**Calculated band gaps of crystals that contain carbon**

Here the calculated band gaps are shown for 13 crystals that contain carbon. The values come from HSE03 calculations carried out in VASP. The calculations start from structures that were relaxed earlier with r2SCAN. The mean atomic mass is taken from the formula of each crystal and does not come from the calculations.

| crystal | structure | band gap (eV) | mean atomic mass (u) |
|---|---|---|---|
| Ag2CO3 | P6_3/mmc | 2.072 | 46 |
| Si9C | I-4 | 1.181 | 26 |
| GeC | zinc blende | 2.198 | 42 |
| CuCSN | P6_3mc | 3.000 | 30 |
| TiSiC2 | P6_3mc | 1.766 | 25 |
| Si13C | R3 | 1.119 | 27 |
| CO2 | rutile | 1.532 | 15 |
| SrMgC2O6 | Pmc2_1 | 6.011 | 23 |
| SiC | Iba2 | 1.332 | 20 |
| SnC | wurtzite | 1.594 | 65 |
| NaAg3C2O6 | P-3m1 | 2.132 | 39 |
| NaAgCO3 | P6_3/mmc | 2.483 | 32 |
| SnC | zinc blende | 1.398 | 65 |

Knowing the band gap of a crystal in this set says little about its mean atomic mass. The 5 crystals that contain oxygen have a mean band gap of 2.846 eV, against 1.699 eV for the rest. It should be kept in mind that some of these crystals exist only on paper, and calculations of this kind cannot show whether all of them can be made.